Below, 15 crystals of space group Pm-3n are listed together with their elastic constant C11, linear thermal expansion coefficient at 300 K, lattice parameter a and Grüneisen parameter, which were obtained from PET-OMAD-S calculations in UPET.

| crystal | C11 (GPa) | linear thermal expansion at 300 K (×10⁻⁶/K) | a (Å) | Grüneisen parameter at 300 K |
|---|---|---|---|---|
| Zr3Sn | 179 | 11.25 | 5.5596 | 1.714 |
| Ti3Sb | 191 | 11.63 | 5.1517 | 1.689 |
| Al3Pt | 197 | 19.26 | 4.9406 | 2.890 |
| Zr3Hg | 213 | 9.63 | 5.5155 | 1.647 |
| Hf3Ge | 219 | 9.36 | 5.3774 | 1.506 |
| Zr3Au | 221 | 9.10 | 5.4453 | 1.626 |
| V3Ge | 282 | 10.24 | 4.7025 | 1.821 |
| V3Au | 340 | 8.75 | 4.8055 | 1.836 |
| Ta3Au | 357 | 8.04 | 5.1761 | 2.019 |
| Nb3Os | 363 | 5.06 | 5.1176 | 1.349 |
| V3Pt | 386 | 7.52 | 4.7527 | 1.748 |
| GaMo3 | 444 | 6.49 | 4.9105 | 1.735 |
| Mo3Ge | 451 | 6.38 | 4.9055 | 1.721 |
| Mo3Si | 487 | 5.59 | 4.8599 | 1.609 |
| W3Si | 518 | 5.79 | 4.9020 | 1.810 |

A tendency is seen for the elastic constant C11 to fall as the linear thermal expansion coefficient at 300 K rises: a larger linear thermal expansion coefficient at 300 K mostly goes with a lower elastic constant C11. An exception is found in Mo3Ge and Nb3Os: the linear thermal expansion coefficient at 300 K of Mo3Ge is larger (6.38 ×10⁻⁶/K against 5.06 ×10⁻⁶/K), yet its elastic constant C11 is higher (451 GPa against 363 GPa). A mean elastic constant C11 of 461 GPa is found for the 3 crystals that contain molybdenum, compared with 289 GPa for the rest. For W3Si an elastic constant C11 of 518 GPa was obtained, the highest in the set, and for Zr3Sn one of 179 GPa, the lowest.